**Current results on volume per atom, formation energy and density for crystals of space group R3m**

I have now computed volume per atom, formation energy and density for 17 crystals of space group R3m with rev-vdW-DF2, running CP2K, and the results are collected in the following table.

| crystal | volume per atom (Å³) | formation energy (eV/atom) | density (g/cm³) |
|---|---|---|---|
| SiC | 10.441 | -0.2564 | 3.19 |
| GeSiC2 | 11.854 | 0.3260 | 4.37 |
| Si7GeC6 | 12.043 | -0.0792 | 3.36 |
| HfSiC2 | 13.162 | -0.1051 | 7.27 |
| Si4Ge2PbC3 | 15.589 | 0.1523 | 5.33 |
| Y2Pt2SbAs | 23.095 | -1.1391 | 9.16 |
| Ge2SnSb2S6 | 23.811 | -0.3647 | 4.44 |
| SrSnS3 | 24.765 | -0.9359 | 4.06 |
| GeSnSe2 | 25.956 | -0.3710 | 5.59 |
| ZnCdSe2 | 26.528 | -0.6081 | 5.25 |
| Ge2SnSb2Se6 | 26.823 | -0.2765 | 5.52 |
| AlIn3Sb3N | 28.508 | 0.0171 | 5.47 |
| Hg7Se5S2 | 29.568 | -0.1601 | 7.47 |
| GaGe2BiTe5 | 30.680 | -0.2028 | 6.39 |
| InGeSbTe4 | 30.985 | -0.0980 | 6.27 |
| Ge2SnSb2Te6 | 32.355 | -0.1457 | 5.94 |
| GeBi2Te4 | 33.825 | -0.2034 | 7.02 |

Among these results, Y2Pt2SbAs has the lowest formation energy (-1.1391 eV/atom) and GeSiC2 the highest formation energy (0.3260 eV/atom). The values of formation energy do not follow the density in any obvious way. Averaged over the 5 crystals that contain silicon, the formation energy is 0.0075 eV/atom. For the rest it is -0.3740 eV/atom. GeSiC2 and Ge2SnSb2S6 have nearly the same density (4.37 g/cm³ and 4.44 g/cm³), yet their formation energy differs clearly, at 0.3260 eV/atom against -0.3647 eV/atom. For the series Ge2SnSb2S6 -0.3647 eV/atom, Ge2SnSb2Se6 -0.2765 eV/atom, Ge2SnSb2Te6 -0.1457 eV/atom, in which a single element moves down its group, each step gives a larger value of formation energy. Calculations of this kind do not show whether all of these crystals can be made, and some of them exist only on paper.